## Overview of crystals of space group Pmm2 with calculated shear modulus and maximum zone-centre phonon frequency without LO shift

The table lists the shear modulus and maximum zone-centre phonon frequency without LO shift of 14 crystals of space group Pmm2, calculated with PBE in VASP 6.6.1. The calculations do not produce the mean atomic mass. It comes directly from the chemical formula.

| crystal | mean atomic mass (u) | shear modulus (GPa) | max. phonon at Γ, no LO shift (cm⁻¹) |
|---|---|---|---|
| Al3BAs2P2 | 38 | 50.5 | 591.24 |
| CuIrW2 | 156 | 109.5 | 223.11 |
| TaNbN2 | 75 | 228.4 | 571.62 |
| AlGaBiP | 84 | 29.4 | 364.13 |
| Mg2Zn2Te3Se | 80 | 17.0 | 276.54 |
| TaWMo2P4 | 85 | 134.6 | 430.46 |
| Al3InSb4 | 85 | 26.3 | 315.78 |
| AlGaSbN | 58 | 26.4 | 701.11 |
| MgHgTeSe | 108 | 13.5 | 256.70 |
| CaMgAsI | 67 | 4.5 | 325.44 |
| Al3BSb2As2 | 61 | 36.6 | 509.85 |
| ZnHgSeS | 94 | 20.4 | 248.34 |
| ZnRuB4 | 35 | 109.9 | 820.58 |
| GaInBiAs | 117 | 19.4 | 199.49 |

Ranking the crystals by mean atomic mass and by maximum zone-centre phonon frequency without LO shift gives broadly opposite orders, with a higher mean atomic mass usually meaning a lower maximum zone-centre phonon frequency without LO shift. TaWMo2P4 departs from this tendency: its mean atomic mass is higher than that of Mg2Zn2Te3Se (85 u against 80 u), yet its maximum zone-centre phonon frequency without LO shift is higher (430.46 cm⁻¹ against 276.54 cm⁻¹). GaInBiAs marks the lower end of the maximum zone-centre phonon frequency without LO shift values with 199.49 cm⁻¹, and ZnRuB4 the upper end with 820.58 cm⁻¹.